The table below lists the substitution energy, distance to the site's neighbours and change in volume per atom of 8 point defects in crystals that contain tin, all calculated with PBEsol in the unnamed code.

\begin{tabular}{lrrrrr}
\hline
crystal & crystal structure & defect & substitution energy (eV) & mean distance to neighbours (Å) & change in volume (\%) \\
\hline
Ge15Sn & P3m1 & As-doped, cell of 48 atoms & 0.5 & 2.517 & 0.3 \\
La3Co4Sn13 & Pm-3n & Zn-doped, cell of 40 atoms & 0.3 & 3.217 & -0.7 \\
SnTe & rock salt & N-doped, cell of 32 atoms & 2.3 & 2.953 & -1.5 \\
Ir5Sn7 & I4mm & Sb-doped, cell of 36 atoms & 0.1 & 2.992 & 0.2 \\
Cu2HgSnTe4 & I-42m & Na-doped, cell of 32 atoms & -0.6 & 2.915 & 0.5 \\
Nb3Sn & Pm-3n & Hf-doped, cell of 32 atoms & 0.0 & 3.083 & 0.6 \\
CuSn & NiAs type & Ag-doped, cell of 32 atoms & 0.3 & 2.735 & 1.5 \\
Sn & diamond & Te-doped, cell of 32 atoms & 0.9 & 2.986 & 1.6 \\
\hline
\end{tabular}

- With 1.6 %, Te-doped Sn shows the largest change in volume per atom in the table, while the smallest change in volume per atom, −1.5 %, belongs to N-doped SnTe.
- For these entries, knowing the distance to the site's neighbours does not allow the change in volume per atom to be judged in any clear way.
- The crystals Sb-doped Ir5Sn7 and Te-doped Sn have almost the same distance to the site's neighbours, 2.992 Å and 2.986 Å, but clearly different values of change in volume per atom, 0.2 % and 1.6 %.